## Poisson's ratio, volume per atom and elastic constant C12 of crystals that contain germanium

The table lists Poisson's ratio, volume per atom and elastic constant C12 for 13 crystals that contain germanium, calculated with PET-OMAD-S in UPET.

| crystal | structure | Poisson's ratio | volume per atom (Å³) | C12 (GPa) |
|---|---|---|---|---|
| MgGeN2 | R-3m | 0.1861 | 9.458 | 115.69 |
| NiGe2 | fluorite | 0.3685 | 15.162 | 82.02 |
| Ge5Sn | I-4m2 | 0.2722 | 24.666 | 26.22 |
| Ge11Pb | P3m1 | 0.2671 | 24.177 | 36.54 |
| Mg2Ge2N3Cl3 | R3 | 0.3176 | 15.069 | 79.32 |
| Li2AgGe | Heusler | 0.3399 | 14.463 | 50.35 |
| Si7Ge | P3m1 | 0.2557 | 20.310 | 54.49 |
| Si4Ge5Pb | I-4m2 | 0.3396 | 22.996 | 32.88 |
| Mg3ZnGe2O8 | R-3m | 0.2712 | 10.159 | 114.17 |
| CaAgGe | P-62m | 0.3092 | 20.686 | 44.22 |
| ZrTaGe2 | R-3m | 0.3178 | 18.566 | 84.50 |
| SiGe2 | I4_1/amd | 0.2494 | 21.694 | 27.22 |
| GeSn | P3m1 | 0.2970 | 28.704 | 33.99 |

The elastic constant C12 ranges from 26.22 GPa for Ge5Sn up to 115.69 GPa for MgGeN2. There is a tendency for the volume per atom to be smaller in crystals whose elastic constant C12 is higher. Compare ZrTaGe2 with Li2AgGe. With 84.50 GPa, ZrTaGe2 has a higher elastic constant C12 than Li2AgGe (50.35 GPa), and still its volume per atom of 18.566 Å³ is larger than that of Li2AgGe, which is 14.463 Å³. Another case that does not fit is Ge11Pb compared with SiGe2. With 36.54 GPa, Ge11Pb has a higher elastic constant C12 than SiGe2 with 27.22 GPa, and still the volume per atom of Ge11Pb (24.177 Å³) is larger than that of SiGe2 (21.694 Å³). Averaged over the 3 crystals that contain magnesium, the elastic constant C12 is 103.06 GPa, against 47.24 GPa for the rest.